Net spin moments per atom of crystals of space group C2/c that contain oxygen

The table lists the net spin moments per atom of 8 crystals of space group C2/c that contain oxygen, calculated with r2SCAN in VASP. All structures were first relaxed with PBE+U. The mean atomic mass follows directly from the formula and was not calculated.

```
crystal	net moment per atom (μB)	mean atomic mass (u)
Li4MnCrO6	0.42	19.2
NaNiGe2O6	0.10	32.3
Al2CdFe2O7	0.00	32.5
SrCr4O7	1.00	34.0
Cr4CdO7	1.00	36.0
Nb2VMn2O8	0.00	36.5
SrNbFeO5	0.00	39.5
Ba3MnNiO6	0.45	56.5
```

No clear link between mean atomic mass and net spin moment per atom is visible here. Cr4CdO7 and Nb2VMn2O8 have nearly the same mean atomic mass (36.0 u and 36.5 u) but clearly different net spin moments per atom: 1.00 μB and 0.00 μB. The 3 crystals that contain chromium have a mean net spin moment per atom of 0.81 μB, the others one of 0.11 μB.